# Calculated mean nearest-neighbour distance, bulk modulus and density of crystals of space group P6/mmm

Below are 9 crystals of space group P6/mmm with their mean nearest-neighbour distance, bulk modulus and density. The values come from PET-OMAD-S calculations in UPET.

| crystal | mean nearest-neighbour distance (Å) | bulk modulus (GPa) | density (g/cm³) |
|---|---|---|---|
| WB2 | 1.9605 | 306.64 | 13.077 |
| SrGa2Ir3 | 2.6377 | 163.67 | 12.808 |
| BaPd5 | 2.7614 | 114.82 | 9.866 |
| SrPd5 | 2.7429 | 125.72 | 9.488 |
| TaSi2 | 2.5576 | 171.15 | 9.061 |
| CaPd5 | 2.7092 | 134.93 | 9.051 |
| Sb | 3.0845 | 64.72 | 7.208 |
| SrZn3Cu2 | 2.6376 | 75.03 | 6.820 |
| ZrBe5 | 2.2398 | 113.23 | 3.682 |

At 306.64 GPa, the bulk modulus of WB2 is the highest in the table. That of Sb, 64.72 GPa, is the lowest. There is a general tendency for the density to increase with the bulk modulus. TaSi2 and BaPd5 go against this: TaSi2 has the higher bulk modulus (171.15 GPa against 114.82 GPa), yet its density is lower (9.061 g/cm³ against 9.866 g/cm³). Likewise, ZrBe5 and Sb do not follow the pattern. ZrBe5 has the higher bulk modulus, 113.23 GPa against 64.72 GPa. Its density, however, is lower than the one obtained for Sb: 3.682 g/cm³ compared with 7.208 g/cm³. BaPd5 (114.82 GPa) and ZrBe5 (113.23 GPa) are close in bulk modulus. Their densities, 9.866 g/cm³ and 3.682 g/cm³, are not.